Computed effective hole mass, band gap and effective electron mass for crystals of three elements

The table lists the effective hole mass, band gap and effective electron mass of 11 crystals of three elements, calculated with WC in SIESTA. A relaxation with PBE precedes these calculations and supplies the crystal structures. Unlike the other columns, the mean atomic mass requires no calculation beyond the formula.

| crystal | hole mass (mₑ) | band gap (eV) | electron mass (mₑ) | mean atomic mass (u) |
|---|---|---|---|---|
| K2Pd3Te4 (Fddd) | 0.7 | 0.3 | 0.45 | 101 |
| Al3GaO6 (Cm) | 4.0 | 3.5 | 0.34 | 25 |
| CaMn2O4 (Fddd) | 1.9 | 1.5 | 1.32 | 31 |
| Ga6PN5 (P31m) | 0.4 | 1.1 | 0.13 | 43 |
| Si2SnC3 (Cm) | 0.4 | 0.8 | 0.30 | 35 |
| GaAlN2 (Pmn2_1) | 0.6 | 2.8 | 0.24 | 31 |
| Al2Ga3P5 (I-4m2) | 0.2 | 1.4 | 0.31 | 42 |
| SrMn2O4 (Fddd) | 2.2 | 1.8 | 1.46 | 37 |
| Sc5AlN6 (P31m) | 0.4 | 0.7 | 0.45 | 28 |
| BiSbO4 (I4_1/a) | 1.4 | 2.1 | 0.72 | 66 |
| AlIn5P6 (P-4m2) | 0.1 | 0.8 | 0.07 | 66 |

In general, the effective hole mass rises with the effective electron mass, although not in every case. Counter to this tendency, the effective hole mass of BiSbO4 (1.4 mₑ) is smaller than that of Al3GaO6 (4.0 mₑ), even though the effective electron mass of BiSbO4 is larger (0.72 mₑ vs 0.34 mₑ). The largest effective hole mass belongs to Al3GaO6 (4.0 mₑ), the smallest to AlIn5P6 (0.1 mₑ).